**Formation energy, volume per atom, band gap and density in crystals that contain calcium, computed values**

For 11 crystals that contain calcium, formation energy, volume per atom, band gap and density were computed using HSE06 in VASP, and the results are collected below.

| crystal | formation energy (eV/atom) | volume per atom (Å³) | band gap (eV) | density (g/cm³) |
|---|---|---|---|---|
| Ca5Mg3C16 (Fmmm) | 0.15 | 15.7 | 3.280 | 2.054 |
| Ca6SiGeO2 (Fm-3m) | -1.56 | 21.0 | 0.494 | 2.954 |
| Ca2Mg4Se3S3 (P2/m) | -1.70 | 20.7 | 3.560 | 3.405 |
| Ca6GeO8 (Fm-3m) | -2.80 | 13.9 | 4.343 | 3.507 |
| Ca2HgC3N6 (C2/m) | -0.46 | 14.5 | 2.740 | 3.830 |
| CaZrO3 (I4/mcm) | -3.41 | 13.2 | 5.423 | 4.527 |
| SrCaTi2O6 (I-42m) | -3.31 | 11.5 | 3.657 | 4.614 |
| CaGe2O5 (C2/c) | -2.20 | 11.4 | 4.635 | 4.811 |
| Ca8Bi3AsO2 (Amm2) | -1.68 | 25.8 | 1.648 | 4.841 |
| Ca2ScTaO6 (Fm-3m) | -3.23 | 12.9 | 4.762 | 5.193 |
| CaSnO3 (I4/mcm) | -2.28 | 12.5 | 4.058 | 5.476 |

Broadly, where the band gap is larger, the formation energy is lower. Compare CaGe2O5 with SrCaTi2O6. The band gap of CaGe2O5 is 4.635 eV, that of SrCaTi2O6 3.657 eV, and yet the formation energy of CaGe2O5 (-2.20 eV/atom) is higher than that of SrCaTi2O6 (-3.31 eV/atom). At 5.423 eV, the band gap of CaZrO3 is the largest in the set, while Ca6SiGeO2 sits at the bottom with 0.494 eV.